## Point defects in crystals that contain tantalum: substitution energy and distance to the site's neighbours

The table below lists the substitution energy and distance to the site's neighbours of 6 point defects in crystals that contain tantalum, all calculated with r2SCAN in VASP.

\begin{tabular}{lrrrr}
\hline
crystal & crystal structure & defect & substitution energy (eV) & mean distance to neighbours (Å) \\
\hline
TaNb2Ru2W & P4mm & Hf-doped, cell of 24 atoms & -0.5 & 2.80 \\
TaRu3 & Cu3Au type & V-doped, cell of 32 atoms & 0.5 & 2.68 \\
Ta3S5 & P1 & As-doped, cell of 32 atoms & 2.2 & 2.58 \\
TiTaC2 & P4/mmm & Zr-doped, cell of 32 atoms & -0.1 & 2.25 \\
TaNbC & P3m1 & W-doped, cell of 27 atoms & 0.8 & 2.16 \\
ScTaSi2O8 & I-4m2 & Sb-doped, cell of 36 atoms & 8.4 & 1.92 \\
\hline
\end{tabular}

- The substitution energy and the distance to the site's neighbours run roughly against each other: a higher substitution energy usually comes with a smaller distance to the site's neighbours.
- The trend does not hold for V-doped TaRu3 and Zr-doped TiTaC2. With 0.5 eV, V-doped TaRu3 has the higher substitution energy (against -0.1 eV for Zr-doped TiTaC2), but its distance to the site's neighbours is larger: 2.68 Å against 2.25 Å.
- The distance to the site's neighbours ranges from 1.92 Å for Sb-doped ScTaSi2O8 to 2.80 Å for Hf-doped TaNb2Ru2W.

Each defect is neutral, and its energy is given for atoms exchanged with the pure elements.